Calculated volume per atom, shear modulus and formation energy across crystals of three elements

Below are calculated volume per atom, shear modulus and formation energy for 21 crystals of three elements. The calculations used PBEsol and ran in VASP.

| crystal | structure | volume per atom (Å³) | shear modulus (GPa) | formation energy (eV/atom) |
|---|---|---|---|---|
| Si5Ge2Sn | Amm2 | 22.282 | 48.32 | 0.07 |
| Al4Sb3As | Amm2 | 27.665 | 30.67 | -0.16 |
| In4N3Cl3 | Cm | 20.590 | 12.33 | -0.17 |
| RuWSi | half-Heusler | 16.044 | 85.65 | -0.17 |
| TiSi3C4 | R3m | 10.959 | 86.21 | -0.17 |
| CdAg2S2 | P-3m1 | 19.167 | 11.45 | -0.19 |
| Ga2InAs3 | I-4m2 | 24.480 | 35.21 | -0.25 |
| Ti2TaAl3 | Pmmm | 15.953 | 76.71 | -0.36 |
| Cd6Te5S | P31m | 32.457 | 14.03 | -0.41 |
| Cd3HgS4 | P-43m | 24.976 | 16.91 | -0.51 |
| TaVC2 | P4/mmm | 10.024 | 228.77 | -0.54 |
| CrMo3N4 | P-6m2 | 9.344 | 226.58 | -0.63 |
| HfAlPd2 | P6_3/mmc | 16.503 | 60.00 | -0.84 |
| Nb2Mo3N5 | P-6m2 | 10.206 | 200.19 | -0.86 |
| NaNbSe2 | P6_3/mmc | 19.958 | 42.82 | -1.04 |
| Lu3InN | Pm-3m | 19.683 | 78.44 | -1.08 |
| Rb3VO8 | I-42m | 15.719 | 15.28 | -1.39 |
| CsRb2Cl3 | P-3m1 | 31.006 | 10.67 | -1.95 |
| YSc4N5 | C2/m | 11.826 | 153.91 | -2.01 |
| HfTeF2 | P4/mmm | 23.043 | 41.06 | -2.47 |
| MgTa2O6 | Amm2 | 17.114 | 17.15 | -2.73 |

TaVC2 has the highest shear modulus in the table, at 228.77 GPa. CsRb2Cl3 has the lowest, at 10.67 GPa. The volume per atom and the shear modulus tend to move in opposite directions. Where the volume per atom is larger, the shear modulus is usually lower. Si5Ge2Sn and Rb3VO8 go against the trend. The volume per atom is 22.282 Å³ for Si5Ge2Sn and 15.719 Å³ for Rb3VO8. But the shear modulus is 48.32 GPa for Si5Ge2Sn and 15.28 GPa for Rb3VO8, so it is higher for Si5Ge2Sn. 5 crystals in the table contain nitrogen. Their mean shear modulus is 134.29 GPa. For the rest, it is 51.31 GPa.